**Crystals that contain tin compared by density, bulk modulus and Poisson's ratio**

We calculated the density, bulk modulus and Poisson's ratio of 9 crystals that contain tin with PET-OMat-S, using UPET, and collected the results in the table below.

```
crystal	structure	density (g/cm³)	bulk modulus (GPa)	Poisson's ratio
FeNiSn2	P6/mmm	8.206	97	0.29
GaCu4Ag2Sn	Amm2	8.955	97	0.37
In3Cu3AgSn	Pmm2	8.187	63	0.35
Si10GeSn8C	P1	4.435	61	0.27
GeSnTeS	P4/mmm	5.413	55	0.30
MgAgSn	half-Heusler	5.911	53	0.37
KLiSnN2	P-4m2	3.633	52	0.32
SnPbSbN	P3m1	7.854	38	0.40
Mg6SnAs	Amm2	3.131	37	0.36
```

For the density, the range runs from 3.131 g/cm³ for Mg6SnAs up to 8.955 g/cm³ for GaCu4Ag2Sn. Broadly speaking, the crystals whose density is higher are also the ones whose bulk modulus is higher. The trend does not hold for SnPbSbN and Si10GeSn8C. The density is 7.854 g/cm³ for SnPbSbN and 4.435 g/cm³ for Si10GeSn8C, while the bulk modulus is 38 GPa for SnPbSbN, which is lower than the 61 GPa of Si10GeSn8C. For FeNiSn2 the density is 8.206 g/cm³ and for In3Cu3AgSn it is 8.187 g/cm³, which is nearly the same. The bulk moduli differ clearly, though, at 97 GPa and 63 GPa. On average, the density is 7.684 g/cm³ for the 3 crystals that contain silver and 5.445 g/cm³ for all others.